# Table of maximum atomic spin moment and maximum gap near the Fermi level for point defects in crystals that contain selenium

For 11 point defects in crystals that contain selenium I calculated the maximum atomic spin moment and maximum gap near the Fermi level with r2SCAN+rVV10, running the calculations in VASP 6.6.1. The results are in the table that follows. All structures come from an earlier relaxation with r2SCAN.

| crystal | crystal structure | defect | max. spin moment of an atom (μB) | max. gap near the Fermi level (eV) |
|---|---|---|---|---|
| VCu3Se4 | P-43m | Zn-doped, cell of 32 atoms | 0.7 | 0.32 |
| Bi2SeO2 | I4/mmm | Re-doped, cell of 45 atoms | 1.6 | 0.37 |
| Sn2SeS3 | Imm2 | P-doped, cell of 24 atoms | 0.3 | 0.43 |
| Al2CuAsSe2 | I-4m2 | Bi-doped, cell of 30 atoms | 0.2 | 0.52 |
| RbLiSe | P4/nmm | Pt-doped, cell of 24 atoms | 0.6 | 0.72 |
| Mg7SeS6 | Imm2 | 8.33% Sb | 0.3 | 1.49 |
| Mg2CdSe2S | Cmc2_1 | 8.33% As | 0.3 | 1.54 |
| YHSe | P-6m2 | Sb-doped, cell of 24 atoms | 0.3 | 1.91 |
| Mg4CdSe5 | R3m | Mg vacancy (site 3 of 4), cell of 29 atoms | 0.3 | 2.12 |
| Mg2SeS | R3m | Mg vacancy (next to 1 S and 3 Se), cell of 31 atoms | 0.4 | 2.36 |
| Na2SeO4 | Fddd | Se vacancy, cell of 27 atoms | 1.3 | 2.36 |

As far as this table goes, the maximum gap near the Fermi level does not follow the maximum atomic spin moment in any recognisable way. Of the crystals in the table, 4 contain magnesium. Their mean maximum gap near the Fermi level is 1.88 eV, while the others average 0.95 eV.